Calculations with PBEsol, run in GPAW, supply the defect formation energy and maximum shift of a host atom of the 8 point defects in crystals that contain silicon in the table.

| crystal | crystal structure | defect | defect formation energy (eV) | max. shift of a host atom (Å) |
|---|---|---|---|---|
| SiGe7 | R3 | Ge vacancy (site 2 of 3), cell of 31 atoms | 0.933 | 1.2 |
| Ba3SrSi8 | R32 | Si vacancy (site 1 of 2), cell of 23 atoms | 1.097 | 0.5 |
| NbSi3C4 | P3m1 | C vacancy (site 2 of 4), cell of 31 atoms | 1.706 | 0.4 |
| Si5Ge3 | P3m1 | Ge vacancy (site 1 of 3), cell of 31 atoms | 3.136 | 0.3 |
| SiO2 | I-42d | Si vacancy, cell of 23 atoms | 8.024 | 0.3 |
| TaWMoSi6 | Fmm2 | Si vacancy (next to 3 Mo, 5 Si, 1 Ta and 1 W), cell of 26 atoms | 3.063 | 0.1 |
| Si3Ge3N8 | R3 | Ge vacancy, cell of 27 atoms | 8.465 | 0.1 |
| WMoSi4 | P4/mmm | Si-on-Mo antisite, cell of 24 atoms | 5.250 | 0.0 |

The maximum shift of a host atom ranges from 0.0 Å for the Si-on-Mo antisite in WMoSi4 to 1.2 Å for the Ge vacancy in SiGe7. The table shows a tendency for the defect formation energy to decrease as the maximum shift of a host atom increases. Compare the Si vacancy in SiO2 with the Si vacancy in TaWMoSi6: the maximum shift of a host atom of the Si vacancy in SiO2, 0.3 Å, exceeds that of the Si vacancy in TaWMoSi6, 0.1 Å, yet the defect formation energy of the Si vacancy in SiO2, 8.024 eV, is higher than the 3.063 eV of the Si vacancy in TaWMoSi6.

The defects are neutral, and their energies refer to atoms exchanged with the pure elements.